**Computed values for point defects in crystals that contain niobium: maximum gap near the Fermi level and maximum atomic spin moment**

The table below covers 11 point defects in crystals that contain niobium. For each one it gives the maximum gap near the Fermi level and maximum atomic spin moment as I computed them with SCAN in VASP 6.6.1. The crystal structures come from a prior PBEsol relaxation.

```
crystal	crystal structure	defect	max. gap near the Fermi level (eV)	max. spin moment of an atom (μB)
YNbO4	P2/c	Nb vacancy, cell of 23 atoms	1.749	0.80
NaLiNb2O6	R3	Li-on-Nb antisite (site 1 of 2), cell of 40 atoms	1.689	0.72
K3Ta2NbB2O12	Amm2	O vacancy (site 4 of 7), cell of 39 atoms	2.635	0.55
LaNbO4	I4_1/a	La vacancy, cell of 23 atoms	3.553	0.49
ScNbGe2O8	I-4	Nb-on-Ge antisite (site 2 of 2), cell of 24 atoms	2.892	0.45
YScNb2O8	P2	Nb interstitial, cell of 25 atoms	2.084	0.42
La2TaNbO8	C2	As-doped, cell of 24 atoms	1.192	0.36
TaNbAl2N4O2	P1	Si-doped, cell of 30 atoms	1.071	0.19
NbCu3Se2S2	Cmm2	Nb vacancy, cell of 31 atoms	0.949	0.15
YNbGe2O8	I-4	In-doped, cell of 24 atoms	3.280	0.14
Li2TaNbO6	R3	Li vacancy (site 2 of 2), cell of 39 atoms	3.628	0.12
```

For these entries the maximum gap near the Fermi level and the maximum atomic spin moment look unrelated, at least without a clear trend one way or the other. I get the largest maximum gap near the Fermi level for the Li vacancy in Li2TaNbO6, 3.628 eV, and the smallest maximum gap near the Fermi level for the Nb vacancy in NbCu3Se2S2, 0.949 eV.